Table contents: mean nearest-neighbour distance, net spin moment per atom, density of states near the Fermi level and work function of 7 films with (110) faces, from PBEsol calculations performed with VASP 6.6.1.

```
crystal         crystal structure                     film  mean nearest-neighbour distance (Å)  net moment per atom (μB)  DOS within 0.2 eV of the Fermi level (states/eV per atom)  work function (eV)
BeCo(110)               CsCl type                   10.9 Å                                 2.20                     0.247                                                      1.005               5.066
FeCo(110)                       –  10 Å, Co at the surface                                 2.39                     2.217                                                      0.707               4.947
Fe(110)                       bcc                   11.8 Å                                 2.40                     2.247                                                      1.056               4.940
MnFeNi2(110)                 Pmmm                    6.0 Å                                 2.43                     1.800                                                      1.186               4.847
MnAl2Cu(110)               P4/mmm                    5.9 Å                                 2.54                     0.680                                                      0.570               4.717
Nb2Cr3Co5(110)                  –   9 Å, Nb at the surface                                 2.44                     0.072                                                      1.312               4.268
DyPtBi(110)          half-Heusler                    4.7 Å                                 2.71                     1.595                                                      2.382               3.593
```

A larger work function is mostly accompanied by a smaller mean nearest-neighbour distance. MnAl2Cu(110) deviates from this trend: its work function (4.717 eV) exceeds that of Nb2Cr3Co5(110) (4.268 eV), yet its mean nearest-neighbour distance (2.54 Å) is larger than that of Nb2Cr3Co5(110) (2.44 Å). The 3 crystals that contain iron have a mean work function of 4.911 eV, against 4.411 eV for the remainder. Among the listed crystals, work function is largest for BeCo(110) (5.066 eV) and smallest for DyPtBi(110) (3.593 eV).